Below are 14 crystals of space group Cmmm that contain silicon. Their volumes per atom come from PBEsol calculations run in GPAW 26.7.0. The mean atomic mass needs no calculation of the crystal. It is fixed by the chemical formula.

```
crystal     volume per atom (Å³)  mean atomic mass (u)
TiSi                       14.17                    38
ZrTi2NbSi4                 15.40                    49
Co3Si2Ge                   11.04                    51
SiPbN2F2                   11.69                    50
SiPbO4                     10.81                    50
SiCO4                       7.51                    17
TaNbW2Si8                  13.92                    72
TiNi2PdSi8                 14.58                    41
RuMo3Si8                   14.98                    51
NbW3Si8                    13.65                    72
VW2MoSi8                   13.21                    62
TiNi2RuSi8                 14.12                    41
TaW3Si8                    13.65                    80
VWSi4                      13.06                    58
```

The volume per atom is largest for ZrTi2NbSi4 (15.40 Å³) and smallest for SiCO4 (7.51 Å³). Knowing the volume per atom of a crystal in this set says little about its mean atomic mass.